This table contains 8 crystals that contain iron together with their maximum atomic spin moment, density and mean nearest-neighbour distance, each calculated with PBEsol as implemented in VASP.

<table>
<tr><th>crystal</th><th>structure</th><th>max. spin moment of an atom (μB)</th><th>density (g/cm³)</th><th>mean nearest-neighbour distance (Å)</th></tr>
<tr><td>Fe6PdSn4</td><td>R-3m</td><td>2.09</td><td>9.23</td><td>2.5292</td></tr>
<tr><td>Fe2CoPd</td><td>P4mm</td><td>2.90</td><td>9.53</td><td>2.4915</td></tr>
<tr><td>Fe4Co2NiPt</td><td>Cmmm</td><td>2.60</td><td>10.73</td><td>2.4638</td></tr>
<tr><td>FeCo</td><td>Fd-3m</td><td>1.99</td><td>9.02</td><td>2.4634</td></tr>
<tr><td>Fe5Co4Pt</td><td>P4/mmm</td><td>2.79</td><td>10.29</td><td>2.4390</td></tr>
<tr><td>GaFe2Co3</td><td>P4/mmm</td><td>2.73</td><td>8.89</td><td>2.4239</td></tr>
<tr><td>BaFe2Se4</td><td>I4/m</td><td>0.57</td><td>6.06</td><td>2.3990</td></tr>
<tr><td>Fe7CoB4</td><td>Cmm2</td><td>1.81</td><td>7.96</td><td>2.1111</td></tr>
</table>

The mean nearest-neighbour distance ranges from 2.1111 Å for Fe7CoB4 to 2.5292 Å for Fe6PdSn4. With some exceptions, the crystals with a higher density are also those with a larger mean nearest-neighbour distance. An exception is Fe4Co2NiPt: its density is higher than that of Fe6PdSn4 (10.73 g/cm³ against 9.23 g/cm³), yet its mean nearest-neighbour distance is smaller (2.4638 Å against 2.5292 Å).